Crystals of space group P4/mmm: elastic constant C33 and elastic constant C12

The table lists the elastic constant C33 and elastic constant C12 of 14 crystals of space group P4/mmm, calculated with PET-OMat-S in UPET.

| crystal | C33 (GPa) | C12 (GPa) |
|---|---|---|
| MnFe2Ni2 | 243 | 2 |
| BaGa4Ag3 | 84 | 27 |
| SnPbTe2 | 99 | 43 |
| Mn2CdNi | 130 | 59 |
| Al3Cu2Ag | 111 | 88 |
| Fe5Co3Pd2 | 230 | 114 |
| Fe2Ni2Pt5Si | 250 | 115 |
| Sr2MnPtO6 | 142 | 122 |
| Al3NiCu2 | 152 | 125 |
| NbRu3Si2 | 325 | 127 |
| NbInNi2 | 219 | 127 |
| Al3PtRu2 | 332 | 161 |
| ZrHfN2 | 504 | 209 |
| TiMoN2 | 504 | 299 |

In most cases, a crystal whose elastic constant C12 is higher also has a higher elastic constant C33. Al3Cu2Ag and MnFe2Ni2 run against this tendency. Al3Cu2Ag has the higher elastic constant C12, 88 GPa against 2 GPa, but its elastic constant C33, 111 GPa, is lower than the 243 GPa of MnFe2Ni2. With elastic constant C12 values of 125 GPa and 127 GPa, Al3NiCu2 and NbRu3Si2 are nearly alike in this respect, yet their elastic constant C33 is 152 GPa and 325 GPa, respectively.